Films that contain niobium: density of states near the Fermi level and mean nearest-neighbour distance

The entries in the table are the density of states near the Fermi level and mean nearest-neighbour distance of 10 films that contain niobium, computed with LDA in VASP 6.6.1.

```
crystal,crystal structure,film,DOS within 0.2 eV of the Fermi level (states/eV per atom),mean nearest-neighbour distance (Å)
Nb2GaN3(11-20),–,"9 Å, Ga at the surface",0.3,2.091
NbC(001),rock salt,4.4 Å,0.4,2.114
NbAlN2(11-20),P-3m1,4.3 Å,0.4,1.967
TaNb2CN2(010),Immm,8.8 Å,0.5,2.134
NbWO4(100),Cmmm,10.4 Å,0.5,1.949
Ta3Nb2N5(11-20),–,"7 Å, Nb at the surface",0.5,2.123
NbN(11-20),–,"9 Å, Nb at the surface",0.6,2.131
NbAlRu2(110),Heusler,8.6 Å,0.6,2.564
Ta2NbAl9(100),C2/m,12.7 Å,0.6,2.675
Nb2AsP(010),Imm2,5.1 Å,0.9,2.487
```

The largest mean nearest-neighbour distance in the table belongs to Ta2NbAl9(100) (2.675 Å), the smallest to NbWO4(100) (1.949 Å). Crystals with a higher density of states near the Fermi level tend to have a larger mean nearest-neighbour distance as well, although the trend is not without exceptions. The trend does not hold for NbWO4(100) and NbC(001). With 0.5 states/eV per atom, NbWO4(100) has the higher density of states near the Fermi level (against 0.4 states/eV per atom for NbC(001)), but its mean nearest-neighbour distance is smaller: 1.949 Å against 2.114 Å. Another case of this kind is Nb2AsP(010) compared with Ta2NbAl9(100). Although the density of states near the Fermi level of Nb2AsP(010) (0.9 states/eV per atom) is higher than that of Ta2NbAl9(100) (0.6 states/eV per atom), the mean nearest-neighbour distance of Nb2AsP(010) (2.487 Å) is smaller than that of Ta2NbAl9(100) (2.675 Å).